# Effective hole mass and minimum direct gap of crystals that contain aluminium: calculated values

This table holds calculated effective hole mass and minimum direct gap for 9 crystals that contain aluminium. The calculations used optB88-vdW and were run in VASP 6.6.1. The geometries come from a prior relaxation carried out with PBEsol. The mean atomic mass in the table is not a result of the calculations. It follows from the formula of each crystal.

| crystal | structure | mean atomic mass (u) | hole mass (mₑ) | minimum direct gap (eV) |
|---|---|---|---|---|
| Al5InSb6 | Pmm2 | 81.69 | 0.169 | 1.052 |
| AlIn3P4 | P-43m | 61.92 | 0.220 | 1.183 |
| BaHfAl2O6 | P4/mmm | 46.58 | 2.045 | 2.593 |
| Al5In3P8 | Cm | 45.45 | 0.301 | 1.662 |
| LuYAl2O6 | P4/mmm | 41.38 | 0.753 | 3.687 |
| Sc2AlGaO6 | P-6m2 | 28.26 | 1.181 | 3.439 |
| Sc3Al2N5 | C2/m | 25.89 | 0.433 | 1.482 |
| ScAlO3 | R3c | 23.99 | 1.121 | 4.864 |
| Al2O3 | C2/m | 20.39 | 3.972 | 4.989 |

Crystals with a larger effective hole mass mostly have a larger minimum direct gap as well. BaHfAl2O6 does not follow this: its effective hole mass is larger than that of LuYAl2O6 (2.045 mₑ against 0.753 mₑ), yet its minimum direct gap is smaller (2.593 eV against 3.687 eV). The 5 crystals that contain oxygen have a mean minimum direct gap of 3.914 eV, the others a mean of 1.345 eV. I note that some of these crystals exist only on paper, and the calculations do not tell whether they can be made.